Band gap, maximum zone-centre phonon frequency without LO shift and minimum optical phonon frequency of crystals that contain indium

Listed here are 10 crystals that contain indium together with their band gap, maximum zone-centre phonon frequency without LO shift and minimum optical phonon frequency, which were obtained from r2SCAN calculations in VASP.

| crystal | band gap (eV) | max. phonon at Γ, no LO shift (cm⁻¹) | min. optical phonon at Γ (cm⁻¹) |
|---|---|---|---|
| Ga2InAs3 (P3m1) | 0.273 | 259.45 | 48 |
| ScInPt2 (Heusler) | 0.000 | 219.33 | 62 |
| InF3 (R-3c) | 5.066 | 593.28 | 118 |
| Y3InN (Pm-3m) | 0.000 | 407.50 | 115 |
| GaIn3N4 (Pm) | 0.358 | 624.14 | 86 |
| In2Cu (antifluorite) | 0.000 | 154.14 | 123 |
| In6As5P (P3m1) | 0.198 | 315.13 | 29 |
| InSiP (R3m) | 1.133 | 467.83 | 51 |
| AlInBiAs (P3m1) | 0.000 | 279.19 | 32 |
| AlGaIn2Sb4 (Amm2) | 0.230 | 305.30 | 35 |

There is a general tendency for the maximum zone-centre phonon frequency without LO shift to be higher where the band gap is larger. An exception is Ga2InAs3: its band gap (0.273 eV) is larger than that of Y3InN (0.000 eV), yet its maximum zone-centre phonon frequency without LO shift, 259.45 cm⁻¹, is lower than that of Y3InN (407.50 cm⁻¹).